Here you will find calculated values of the density and mean nearest-neighbour distance for 9 crystals of space group Immm that contain selenium. The calculations were done with PBE in VASP 6.6.1. The mean atomic mass in the table is not a result of the calculations. It follows directly from the chemical formula.

| crystal | density (g/cm³) | mean nearest-neighbour distance (Å) | mean atomic mass (u) |
|---|---|---|---|
| Sn3SeS2 | 5.363 | 2.92 | 83 |
| GaSbSe3 | 5.806 | 2.74 | 86 |
| Ge2SnTeSe2 | 5.824 | 2.88 | 92 |
| Zr2HfSe6 | 6.519 | 2.79 | 93 |
| MgPb2SeS2 | 6.450 | 2.83 | 97 |
| MgPb2TeSe2 | 6.984 | 2.97 | 121 |
| Pb3Se2S | 7.728 | 3.05 | 135 |
| Pb7Se5S2 | 7.761 | 3.05 | 136 |
| HgPb2Se3 | 8.355 | 2.97 | 142 |

There is a tendency, with some exceptions, for the mean atomic mass to be higher in crystals where the mean nearest-neighbour distance is larger. Not every pair follows the trend. Sn3SeS2, whose mean nearest-neighbour distance is larger than that of Zr2HfSe6 (2.92 Å versus 2.79 Å), has a mean atomic mass of 83 u, which is lower than the 93 u found for Zr2HfSe6. Pb3Se2S and HgPb2Se3 also go against the tendency. Of the two, Pb3Se2S has the larger mean nearest-neighbour distance (3.05 Å versus 2.97 Å), and still its mean atomic mass is lower, with 135 u for Pb3Se2S against 142 u for HgPb2Se3.